Computed defect formation energy and maximum shift of a host atom for rubidium vacancies

The table below has 11 rubidium vacancies in it. The columns are defect formation energy and maximum shift of a host atom. None of it is measured. It all comes from PET-OMat-S runs in UPET.

<table>
<tr><th>crystal</th><th>crystal structure</th><th>defect</th><th>defect formation energy (eV)</th><th>max. shift of a host atom (Å)</th></tr>
<tr><td>RbCdF3</td><td>cubic perovskite</td><td>Rb vacancy, cell of 39 atoms</td><td>4.88</td><td>0.15</td></tr>
<tr><td>Rb2MnTe2</td><td>Ibam</td><td>Rb vacancy, cell of 29 atoms</td><td>1.80</td><td>0.21</td></tr>
<tr><td>RbKH2</td><td>R-3m</td><td>Rb vacancy, cell of 27 atoms</td><td>1.77</td><td>0.21</td></tr>
<tr><td>RbBr</td><td>rock salt</td><td>Rb vacancy, cell of 31 atoms</td><td>-0.81</td><td>0.17</td></tr>
<tr><td>RbAlSiO4</td><td>P6_3</td><td>Rb vacancy, cell of 41 atoms</td><td>3.63</td><td>0.21</td></tr>
<tr><td>Rb2Zr3OF12</td><td>R-3m</td><td>Rb vacancy (site 3 of 3), cell of 35 atoms</td><td>5.49</td><td>0.47</td></tr>
<tr><td>RbNiCl3</td><td>P6_3/mmc</td><td>Rb vacancy, cell of 29 atoms</td><td>3.69</td><td>0.07</td></tr>
<tr><td>RbH</td><td>rock salt</td><td>Rb vacancy, cell of 31 atoms</td><td>1.35</td><td>0.23</td></tr>
<tr><td>CsRbICl</td><td>P4mm</td><td>Rb vacancy, cell of 31 atoms</td><td>2.56</td><td>0.75</td></tr>
<tr><td>CsRbZrCl6</td><td>F-43m</td><td>Rb vacancy, cell of 35 atoms</td><td>3.72</td><td>0.10</td></tr>
<tr><td>RbKSn2O3</td><td>R-3m</td><td>Rb vacancy, cell of 27 atoms</td><td>2.04</td><td>0.16</td></tr>
</table>

The maximum shift of a host atom doesn't tell you much about the defect formation energy here. They aren't related in any clear way. We treat neutral defects only. Atoms are exchanged with the pure elements when we compute the energies.